### Ionisation energy and surface energy of films with (100) faces that contain oxygen

This table collects ionisation energy and surface energy for 15 films with (100) faces that contain oxygen, each calculated with PBE in VASP.

```
crystal,crystal structure,film,ionisation energy (eV),surface energy (J/m²)
Mg5ZnO6(100),C2/m,13.6 Å,4.4,2.089
Mg2SnO4(100),Pbam,5.2 Å,6.6,1.431
MgZnO2(100),Ama2,4.9 Å,5.4,1.299
ZrO2(100),P4_2/mnm,12.3 Å,7.5,1.040
MgCoO2(100),Pmn2_1,4.9 Å,4.0,0.923
Zn2CdO3(100),C2,5.1 Å,5.4,0.815
WO3(100),P4/ncc,5.3 Å,8.4,0.758
TaInS2O2(100),Cmmm,13.5 Å,7.1,0.752
SrZrTiPbO6(100),I-4,5.7 Å,5.0,0.665
LaTi2TaO8(100),I-4m2,3.5 Å,6.9,0.555
Ta2O5(100),Cmmm,3.9 Å,6.8,0.518
Zn3SO2(100),Imm2,6.9 Å,6.1,0.498
Na2TeO3(100),Pma2,15.9 Å,4.2,0.330
NbMnO4(100),I-4m2,3.9 Å,6.6,0.317
NbCuO3(100),C2/m,5.1 Å,6.1,0.200
```

The surface energy is highest for Mg5ZnO6(100) and lowest for NbCuO3(100), at 2.089 J/m² and 0.200 J/m² respectively. No clear trend links surface energy to ionisation energy in this set. For the 4 entries that contain magnesium, the mean surface energy comes to 1.435 J/m², while the rest come to 0.586 J/m².